Computed static permittivity, electronic permittivity and elastic constant C12 of selected crystals of three elements

We calculated the static permittivity, electronic permittivity and elastic constant C12 of 8 crystals of three elements with PBEsol, using the unnamed code. The results are summarized in the table.

```json
[
  {"crystal": "AlInO3 (R32)", "static relative permittivity": 13.4, "electronic relative permittivity": 4.18, "C12 (GPa)": 170.07},
  {"crystal": "CaZnO2 (R3m)", "static relative permittivity": 10.1, "electronic relative permittivity": 4.22, "C12 (GPa)": 80.52},
  {"crystal": "HfGeO4 (I4_1/amd)", "static relative permittivity": 13.9, "electronic relative permittivity": 4.35, "C12 (GPa)": 80.57},
  {"crystal": "ZnSnO3 (R-3)", "static relative permittivity": 14.9, "electronic relative permittivity": 4.85, "C12 (GPa)": 150.13},
  {"crystal": "YCuO2 (R-3m)", "static relative permittivity": 11.1, "electronic relative permittivity": 5.06, "C12 (GPa)": 68.97},
  {"crystal": "TaBO4 (I4_1/amd)", "static relative permittivity": 14.5, "electronic relative permittivity": 5.16, "C12 (GPa)": 42.41},
  {"crystal": "MgZnSe2 (R3m)", "static relative permittivity": 8.9, "electronic relative permittivity": 6.04, "C12 (GPa)": 40.34},
  {"crystal": "CaAl2Te4 (P-42m)", "static relative permittivity": 8.9, "electronic relative permittivity": 6.23, "C12 (GPa)": 33.86}
]
```

Of all entries, CaAl2Te4 shows the lowest elastic constant C12, 33.86 GPa, while AlInO3 shows the highest, 170.07 GPa. Crystals with a higher elastic constant C12 tend to have a lower electronic permittivity. Compare ZnSnO3 with CaZnO2: the elastic constant C12 is 150.13 GPa for ZnSnO3 and 80.52 GPa for CaZnO2, so ZnSnO3 has the higher elastic constant C12. Its electronic permittivity, however, is higher, 4.85 against 4.22.